Crystals of space group R3m: mean nearest-neighbour distance, density of states near the Fermi level and density

This table gives the mean nearest-neighbour distance, density of states near the Fermi level and density of 9 crystals of space group R3m. The figures were calculated, using PBEsol within VASP. We include the mean atomic mass for comparison, but it is derived from the formula rather than from the calculations.

| crystal | mean nearest-neighbour distance (Å) | mean atomic mass (u) | DOS within 0.2 eV of the Fermi level (states/eV per atom) | density (g/cm³) |
|---|---|---|---|---|
| TaVMoC2 | 2.100 | 70 | 0.623 | 10.382 |
| MnCo3Ni | 2.411 | 58 | 1.327 | 9.389 |
| Cu5SeS4 | 2.227 | 52 | 0.774 | 5.004 |
| CoCu4AgSn2 | 2.558 | 82 | 0.473 | 9.552 |
| Li2CdSnPb2 | 2.889 | 110 | 0.334 | 7.767 |
| Zn3Pt3Ge2 | 2.491 | 116 | 0.392 | 11.840 |
| TiNbCN | 2.146 | 42 | 0.337 | 6.782 |
| NiCuTeSe | 2.511 | 82 | 0.611 | 7.992 |
| YZnFeO4 | 1.969 | 39 | 0.526 | 5.338 |

There is a tendency, rather than a strict rule, for a larger mean nearest-neighbour distance to accompany a higher mean atomic mass. One case running against this is Cu5SeS4, whose mean nearest-neighbour distance (2.227 Å) exceeds that of TaVMoC2 (2.100 Å) while its mean atomic mass (52 u) is lower than that of TaVMoC2 (70 u). Compare also CoCu4AgSn2 with Zn3Pt3Ge2. Of the two, CoCu4AgSn2 has the larger mean nearest-neighbour distance, 2.558 Å as opposed to 2.491 Å, and yet the lower mean atomic mass, 82 u as opposed to 116 u. For the mean nearest-neighbour distance, the extremes are Li2CdSnPb2 (2.889 Å) and YZnFeO4 (1.969 Å), the former being the largest and the latter the smallest.

These results do not tell us which of the crystals can be made. Some of them exist only on paper.